A table of point defects in crystals that contain oxygen and their gap between filled and empty levels and maximum atomic spin moment

We calculated the gap between filled and empty levels and maximum atomic spin moment for 8 point defects in crystals that contain oxygen with r2SCAN in VASP 6.6.1, and the results are listed below.

| crystal | crystal structure | defect | gap between filled and empty levels (eV) | max. spin moment of an atom (μB) |
|---|---|---|---|---|
| HfSnO4 | Pmma | 12.5% N | 1.6 | 0.6 |
| Al2SiGeO7 | Cm | Fe-doped, cell of 44 atoms | 0.7 | 3.2 |
| HfTiO4 | C2/m | 16.7% Bi | 0.4 | 0.2 |
| TaInO4 | P2/c | 3.12% H | 0.4 | 0.3 |
| NiO | R-3m | As-doped, cell of 28 atoms | 0.1 | 1.6 |
| K6Si2O7 | P2_1/c | K vacancy (site 2 of 3), cell of 29 atoms | 0.0 | 0.1 |
| Ba2MnMoO6 | Fm-3m | Ba vacancy, cell of 29 atoms | 0.0 | 4.2 |
| LaYNb2O8 | C2 | 25% Zr | 0.0 | 0.2 |

For this set of crystals, there is no clear link between the maximum atomic spin moment and the gap between filled and empty levels.